Calculated formation energy, density and Fermi velocity for crystals that contain bismuth

The table lists the formation energy, density and Fermi velocity of 7 crystals that contain bismuth, calculated with r2SCAN+D3(BJ) in VASP. No calculation is needed for the mean atomic mass, which the formula fixes.

| crystal | mean atomic mass (u) | formation energy (eV/atom) | density (g/cm³) | mean Fermi velocity (×10⁵ m/s) |
|---|---|---|---|---|
| BiI (rock salt) | 168 | 0.15 | 7.544 | 10.818 |
| PdBi2 (I4/mmm) | 175 | -0.16 | 11.859 | 8.671 |
| In2BiAs (P4mm) | 128 | -0.03 | 7.726 | 5.383 |
| BiS2 (CdI2 type) | 91 | -0.14 | 6.408 | 4.919 |
| BiI (P6_3/mmc) | 168 | 0.37 | 6.054 | 4.652 |
| BiI (zinc blende) | 168 | 0.53 | 5.393 | 3.661 |
| SnBiBr (P3m1) | 136 | -0.18 | 6.659 | 3.530 |

Looking across the table, Fermi velocity and density mostly move together, a higher Fermi velocity usually meaning a higher density. Despite a Fermi velocity of 4.652 ×10⁵ m/s, higher than the 3.530 ×10⁵ m/s of SnBiBr, BiI (P6_3/mmc) has a density of 6.054 g/cm³, which is lower than the 6.659 g/cm³ of SnBiBr. Of all entries, BiI (rock salt) has the highest Fermi velocity, at 10.818 ×10⁵ m/s, and SnBiBr the lowest, at 3.530 ×10⁵ m/s.